## Net spin moment per atom and Fermi velocity for a set of crystals of space group R-3m

Calculations with PBEsol in Quantum ESPRESSO were performed for 15 crystals of space group R-3m, and the resulting net spin moment per atom and Fermi velocity are collected in the table below. The mean atomic mass is determined by the formula alone and does not come from the calculations.

```
crystal  net moment per atom (μB)  mean Fermi velocity (×10⁵ m/s)  mean atomic mass (u)
Fe2PI                         0.5                             2.0                  67.4
Mn2NF                         1.0                             2.1                  35.7
Fe2NF                         0.7                             2.3                  36.2
Mn2PBr                        1.4                             2.6                  55.2
Mn2PCl                        1.4                             2.7                  44.1
FeCo                          2.0                             2.9                  57.4
Cr2SeO                        1.9                             3.0                  49.7
Fe3Pt                         2.1                             3.1                  90.7
CoNiCu2                       0.5                             3.1                  61.2
Mn2PF                         1.8                             3.2                  40.0
NiAgPt2                       0.3                             3.3                 139.2
CoGe                          0.1                             3.5                  65.8
Fe2NiPt                       1.6                             3.5                  91.4
Mn2SeO                        2.0                             3.7                  51.2
NbCrN2                        0.5                             4.9                  43.2
```

The net spin moment per atom ranges from 0.1 μB for CoGe to 2.1 μB for Fe3Pt. No clear relation between the mean atomic mass and the net spin moment per atom is seen in this table.